Crystals that contain oxygen: minimum direct gap and effective hole mass

Each row gives one of 18 crystals that contain oxygen. The columns hold the minimum direct gap and effective hole mass, as calculated with PBE in CP2K 2026.2. Before these calculations, each structure had been relaxed with r2SCAN.

```
crystal,structure,minimum direct gap (eV),hole mass (mₑ)
LaTaO4,P-4m2,2.71,6.99
YNbO4,P2_1/c,2.16,4.20
Si2GeSnO8,P3,3.65,2.39
Si2GePbO8,P3m1,1.34,2.37
HfTi3O8,P2,2.71,2.27
MgTiO3,C2/m,2.80,2.27
LaSc5Al2O12,Cm,3.97,2.21
NbVO5,Cm,2.03,2.19
HfSiSn2O8,Pmmm,1.58,2.18
LiTiSnBiO6,R3,2.21,2.13
SiGeSn2O8,Pmmm,1.21,1.81
HfSi2GeO8,P3m1,4.07,1.75
NbGaO4,P2_1/c,2.34,1.54
Ca2ZrHfO6,Fm-3m,3.50,1.25
Sr2ZrHfO6,Fm-3m,3.51,1.22
SrTiAl2O6,I-42m,1.66,1.03
La2YAl3O9,P-3m1,3.44,0.82
NbSi2BiO8,I-4m2,0.97,0.56
```

No clear link between minimum direct gap and effective hole mass appears here. HfSi2GeO8 has the largest minimum direct gap in the table, at 4.07 eV. NbSi2BiO8 has the smallest, at 0.97 eV.